Crystals of space group I-4: volume per atom and Debye temperature

Listed are 11 crystals of space group I-4 with their volume per atom and Debye temperature, as calculated with PET-OMat-S+D3(BJ) in UPET.

| crystal | volume per atom (Å³) | elastic Debye temperature (K) |
|---|---|---|
| Ga5AsP4 | 20.7 | 397.98 |
| LiGeBSe4 | 21.9 | 229.35 |
| MgCdSn2P4 | 24.9 | 298.72 |
| Ga5Sb4As | 27.5 | 260.38 |
| In5AsP4 | 26.1 | 275.06 |
| Al5AsP4 | 20.7 | 496.55 |
| Mg2SiPbP4 | 23.1 | 323.96 |
| YPS4 | 22.3 | 273.35 |
| ZnAl2Se4 | 23.6 | 292.30 |
| MgCdSn2As4 | 27.9 | 223.37 |
| LiGeBS4 | 18.5 | 360.04 |

The Debye temperature is highest for Al5AsP4, at 496.55 K, and lowest for MgCdSn2As4, at 223.37 K. In most cases, the volume per atom decreases as the Debye temperature increases. Against this tendency, MgCdSn2P4 has a higher Debye temperature than LiGeBSe4 (298.72 K against 229.35 K) and still a larger volume per atom (24.9 Å³ against 21.9 Å³). The mean Debye temperature is 344.27 K for the 6 crystals that contain phosphorus and 273.09 K for the remainder.